Calculated values, PBE in the unnamed plane-wave code: formation energy, lattice parameter a and net spin moment per atom for 10 crystals of space group P4mm that contain platinum, one row per crystal. I took the mean atomic mass from the formula, not from the calculations.

\begin{tabular}{lrrrr}
\hline
crystal & formation energy (eV/atom) & a (Å) & net moment per atom (μB) & mean atomic mass (u) \\
\hline
Co3NiPtSi5 & -0.32 & 2.80 & 0.16 & 57.1 \\
Fe6Co6NiPt & -0.04 & 2.85 & 2.01 & 67.3 \\
Mn2Fe2Ni5Pt & -0.03 & 2.66 & 1.59 & 71.0 \\
Fe2Co2Ni3Pt & -0.10 & 3.63 & 1.40 & 75.1 \\
Mn3Co3Pt2 & -0.05 & 3.79 & 2.06 & 91.5 \\
MnFeCo2Ni2Pt2 & -0.11 & 3.77 & 1.39 & 92.0 \\
FeCoNiPt & -0.05 & 2.89 & 1.41 & 92.1 \\
Hf2Co3Pt3B2 & -0.53 & 3.82 & 0.06 & 114.1 \\
Fe2Co2Au3Pt & 0.03 & 3.91 & 1.23 & 126.9 \\
Mn2Pt3Ir3B2 & -0.09 & 4.15 & 0.98 & 129.3 \\
\hline
\end{tabular}

Of all rows, Mn2Pt3Ir3B2 shows the largest lattice parameter a, at 4.15 Å. The smallest lattice parameter a belongs to Mn2Fe2Ni5Pt, at 2.66 Å. I see a tendency for the mean atomic mass to be higher where the lattice parameter a is larger. Mn3Co3Pt2 and FeCoNiPt do not fit the trend: lattice parameter a 3.79 Å against 2.89 Å, yet mean atomic mass 91.5 u against 92.1 u, so the mean atomic mass of Mn3Co3Pt2 is lower. Mean lattice parameter a: 3.10 Å over the 6 crystals that contain nickel, 3.92 Å over all others.